This table collects 14 crystals of space group R3m together with their mean nearest-neighbour distance and minimum direct gap. The values come from calculations with PBEsol, run in CP2K. One column is different from the rest: the mean atomic mass follows from the formula and is not a calculated result.

| crystal | mean nearest-neighbour distance (Å) | minimum direct gap (eV) | mean atomic mass (u) |
|---|---|---|---|
| HfTiPb2O6 | 2.0961 | 2.522 | 73.7 |
| NaIO3 | 2.0123 | 0.965 | 39.6 |
| Zn2Pb3SeS4 | 2.5386 | 0.731 | 96.0 |
| Si11Ge3 | 2.3740 | 0.853 | 37.6 |
| Cs4CdAsP | 3.1293 | 0.938 | 107.1 |
| Cu2IBr | 2.4669 | 0.332 | 83.5 |
| Ga2CdO4 | 1.9694 | 1.322 | 45.1 |
| MgZnO2 | 1.9846 | 1.353 | 30.4 |
| BaSnPCl | 2.9589 | 1.185 | 80.6 |
| Rb2TeBr3Cl3 | 2.8774 | 2.347 | 71.6 |
| CsBrO3 | 2.0100 | 3.721 | 52.2 |
| KCNO | 1.6043 | 4.660 | 20.3 |
| Al4InSb5 | 2.7038 | 0.682 | 83.2 |
| TiSnPb2O6 | 2.0998 | 2.332 | 67.7 |

Of all the crystals in the table, Cs4CdAsP has the largest mean nearest-neighbour distance, 3.1293 Å, and KCNO has the smallest, 1.6043 Å. Crystals with a larger mean nearest-neighbour distance mostly have a higher mean atomic mass as well. The trend is not followed by Si11Ge3 and CsBrO3. The mean nearest-neighbour distance of Si11Ge3 is larger (2.3740 Å, against 2.0100 Å for CsBrO3), while the mean atomic mass of Si11Ge3, at 37.6 u, is lower than the 52.2 u of CsBrO3.